The table lists ionisation energy, minimum direct gap and electron affinity for 8 films that contain germanium. All values were calculated with HSE03 in VASP 6.6.1. Structure relaxation used a different method: PBEsol.

| crystal | crystal structure | film | ionisation energy (eV) | minimum direct gap (eV) | electron affinity (eV) |
|---|---|---|---|---|---|
| GeO2(100) | rutile | 11.1 Å | 9.58 | 3.66 | 5.9 |
| Si3GeC2(110) | C222_1 | 13.6 Å | 4.97 | 1.06 | 4.0 |
| GeSnTe2(010) | Cm | 8.6 Å | 4.66 | 0.83 | 3.9 |
| Ge2SnTe3(010) | Cm | 4.2 Å | 4.52 | 0.98 | 3.7 |
| SiGe3(100) | P-4m2 | 9.9 Å, H-capped | 4.74 | 1.50 | 3.2 |
| MgGeN2(100) | Pna2_1 | 8.3 Å | 5.49 | 2.33 | 3.2 |
| Si2Ge(11-20) | P3m1 | 5.9 Å, H-capped | 5.11 | 2.00 | 3.1 |
| Si3Ge2Sn(11-20) | P3m1 | 6.0 Å, H-capped | 5.03 | 1.93 | 3.1 |

Sorting by ionisation energy roughly sorts by minimum direct gap too. The crystals with a higher ionisation energy mostly show a larger minimum direct gap. The trend fails for Si3GeC2(110) and SiGe3(100). By ionisation energy, Si3GeC2(110) is ahead: 4.97 eV against 4.74 eV. By minimum direct gap, the result is smaller for Si3GeC2(110): 1.06 eV against 1.50 eV. At the top of the ionisation energy range is GeO2(100), with 9.58 eV. At the bottom is Ge2SnTe3(010), with 4.52 eV.